# Calculated mean nearest-neighbour distance and formation energy of crystals that contain tellurium

This table covers 13 crystals that contain tellurium. For each of them it gives the mean nearest-neighbour distance and formation energy. The values come from r2SCAN+D3(BJ) calculations run in the unnamed plane-wave code.

```
crystal,mean nearest-neighbour distance (Å),formation energy (eV/atom)
BiSb5Te9 (Cm),3.03,-0.154
In2Bi2Sb2Te9 (C2/m),2.98,-0.260
InTe (P6_3/mmc),2.81,-0.450
Te2S (Fmmm),2.74,0.177
HfTeSe (C2/m),2.74,-1.266
Sn3TeSe8 (R-3m),2.72,-0.321
ZrHf3Te3Se3S2 (Cm),2.66,-1.419
Pt3Te4Se2 (R3),2.62,-0.419
Pt4Te5S3 (P3m1),2.55,-0.410
Pt2TeS3 (P-3m1),2.44,-0.468
Al4TeSeC2 (R3m),2.10,-0.217
Te2C (rutile),1.90,1.139
Te2H3C4NO (P-1),1.36,0.002
```

The mean nearest-neighbour distances and the formation energies of these crystals appear unrelated. The largest mean nearest-neighbour distance in the table belongs to BiSb5Te9, with 3.03 Å. The smallest belongs to Te2H3C4NO, with 1.36 Å.